Each row of the table corresponds to one of 10 crystals with the bcc structure and gives its density and lattice parameter a. The values were calculated with HSE06 using VASP 6.6.1.

```
crystal  density (g/cm³)  a (Å)
Al                   2.7   3.23
V                    6.3   2.99
Sb                   7.9   3.71
Nb                   8.9   3.26
Ni                   8.9   2.80
Pb                  10.7   4.01
Ta                  16.4   3.32
Au                  18.5   3.28
W                   19.5   3.15
Pt                  21.1   3.13
```

No clear trend connects the density with the lattice parameter a here.